### A computational survey of band gaps in crystals of space group Imm2 that contain arsenic

Using GPAW at the MS2 level, we have calculated the band gaps of 6 crystals of space group Imm2 that contain arsenic. The results are collected in the table below. The calculations employ structures relaxed in advance with r2SCAN. Unlike the other columns, the mean atomic mass is determined by the formula and not by calculation.

| crystal | mean atomic mass (u) | band gap (eV) |
|---|---|---|
| AlGa2As3 | 65 | 1.474 |
| Ga2InSbAs2 | 88 | 0.000 |
| Ga5As4P | 68 | 1.184 |
| Ta2AsP | 117 | 0.000 |
| AlGaInAs3 | 73 | 0.927 |
| Al2GaAs3 | 58 | 1.730 |

The mean band gap is 1.377 eV for the 3 crystals that contain aluminium and 0.395 eV for all others. The band gap and the mean atomic mass broadly move in opposite directions: where the former is larger, the latter is usually lower.